Below you find the estimated Vickers hardness, elastic constant C12, density and elastic constant C11 of 6 crystals of three elements. None of these values were measured. They were calculated with PET-OMat-S in UPET.

```
crystal	structure	estimated Vickers hardness (GPa)	C12 (GPa)	density (g/cm³)	C11 (GPa)
Si4GeC	P3m1	8	51.7	3.15	152.80
Al2InP3	P3m1	6	46.5	3.21	132.70
Ga5BP6	P3m1	8	49.4	3.91	153.47
Ga3As2P	P3m1	6	36.7	4.73	124.67
Ga3SbAs2	I-4m2	5	19.6	5.15	102.56
Ge3Sn3N8	R3	8	73.4	5.99	203.81
```

Which crystal has the highest elastic constant C12? The answer is Ge3Sn3N8, with 73.4 GPa. The lowest elastic constant C12 is found for Ga3SbAs2, with 19.6 GPa. The elastic constant C12 and the elastic constant C11 tend to move together. Where the elastic constant C12 is higher, the elastic constant C11 is usually higher too. A few crystals may not follow this. The trend has exceptions, and Si4GeC and Ga5BP6 are one example. Si4GeC has a higher elastic constant C12 than Ga5BP6 (51.7 GPa versus 49.4 GPa). Still, the elastic constant C11 of Si4GeC is lower (152.80 GPa versus 153.47 GPa).